# Degree of spin polarisation near the Fermi level, Fermi velocity and maximum atomic spin moment for crystals of three elements

The table lists the degree of spin polarisation near the Fermi level, Fermi velocity and maximum atomic spin moment of 16 crystals of three elements, calculated with PW91 in SIESTA 5.4.2. Structures: relaxed with PBE before these calculations.

```
crystal,structure,degree of spin polarisation (%),mean Fermi velocity (×10⁵ m/s),max. spin moment of an atom (μB)
MnFePd2,Pmmm,64.30,3.65,4.0
TiCoCu2,Pmmm,21.26,3.17,0.7
FeCo2Pd,P4mm,63.90,3.35,2.8
MnPd2Sb,Heusler,12.62,6.00,4.1
CoNi2Pd,P4/mmm,69.30,2.97,1.8
GaCoW2,Heusler,46.62,3.44,1.1
FeCoPd2,Pmmm,72.53,2.72,3.1
MnFePt2,Pmmm,47.71,3.86,3.9
MnFeCo2,P4/mmm,60.77,2.98,3.1
MnNi2Sb,Heusler,11.36,4.22,3.6
CoPdRu2,P4/mmm,6.35,3.28,1.2
LiNiO2,R-3m,100.00,1.61,0.8
Mn2NiAg,P4/mmm,50.06,3.83,3.9
TiMnCo2,Heusler,65.17,3.13,3.2
FePt2Ir,Heusler,5.85,2.92,3.2
AlCoCu,half-Heusler,49.76,2.50,0.9
```

The largest maximum atomic spin moment belongs to MnPd2Sb, at 4.1 μB. The smallest maximum atomic spin moment belongs to TiCoCu2, at 0.7 μB. Where the Fermi velocity is higher, the maximum atomic spin moment is usually larger too. GaCoW2 runs against this: its Fermi velocity is higher than that of FePt2Ir (3.44 ×10⁵ m/s against 2.92 ×10⁵ m/s), yet its maximum atomic spin moment is smaller (1.1 μB against 3.2 μB). TiCoCu2 compared with FeCoPd2 is an exception too. Although the Fermi velocity of TiCoCu2 is higher (3.17 ×10⁵ m/s against 2.72 ×10⁵ m/s), its maximum atomic spin moment is smaller: 0.7 μB against 3.1 μB.